**Results for crystals with the rock-salt structure: static permittivity, maximum zone-centre phonon frequency without LO shift, electronic permittivity and lattice parameter a**

I've put the static permittivity, maximum zone-centre phonon frequency without LO shift, electronic permittivity and lattice parameter a of 13 crystals with the rock-salt structure into the table below. The figures come from r2SCAN+D3(BJ)-ATM calculations run in the unnamed code.

| crystal | static relative permittivity | max. phonon at Γ, no LO shift (cm⁻¹) | electronic relative permittivity | a (Å) |
|---|---|---|---|---|
| MgO | 9 | 408 | 2.99 | 4.19 |
| NaF | 5 | 270 | 1.83 | 4.57 |
| NaH | 8 | 567 | 2.89 | 4.75 |
| CaO | 14 | 290 | 3.53 | 4.78 |
| SrO | 16 | 220 | 3.52 | 5.14 |
| MgS | 14 | 247 | 4.90 | 5.18 |
| KF | 5 | 201 | 1.94 | 5.29 |
| MgSe | 16 | 192 | 5.76 | 5.44 |
| NaCl | 5 | 183 | 2.44 | 5.57 |
| NaBr | 6 | 147 | 2.75 | 5.90 |
| CaSe | 11 | 186 | 5.11 | 5.90 |
| CaTe | 11 | 164 | 5.94 | 6.34 |
| NaI | 7 | 125 | 3.21 | 6.40 |

The table suggests that the maximum zone-centre phonon frequency without LO shift tends to be lower in crystals whose lattice parameter a is larger, at least as a rule. There are exceptions, such as NaH compared with MgO. The lattice parameter a is larger for NaH, at 4.75 Å rather than 4.19 Å, and yet the maximum zone-centre phonon frequency without LO shift is higher, at 567 cm⁻¹ rather than 408 cm⁻¹.